The densities of states near the Fermi level of crystals that contain copper

Calculations with revPBE in FLEUR MaX-R8.1 gave the densities of states near the Fermi level of 9 crystals that contain copper. The table below shows the results. The calculations used structures relaxed beforehand with PBEsol. The mean atomic mass depends only on the formula. The calculations do not affect it.

| crystal | mean atomic mass (u) | DOS within 0.2 eV of the Fermi level (states/eV per atom) |
|---|---|---|
| Cu3Pd (Cu3Au type) | 74.3 | 0.38 |
| Al3NiCu (P3m1) | 40.6 | 0.20 |
| CaCu2Ge2 (I4/mmm) | 62.5 | 0.31 |
| InCu2Ag (F-43m) | 87.4 | 0.27 |
| Cu5Pt (P-3m1) | 85.5 | 0.33 |
| Ni2CuSn (Ama2) | 74.9 | 0.58 |
| CuAg2Sn (P2_1/m) | 99.5 | 0.25 |
| Al2Cu2Ag2Au3 (P3m1) | 109.7 | 0.28 |
| InNiCu (I4mm) | 79.0 | 0.48 |

These crystals show no clear trend in the mean atomic mass with the density of states near the Fermi level.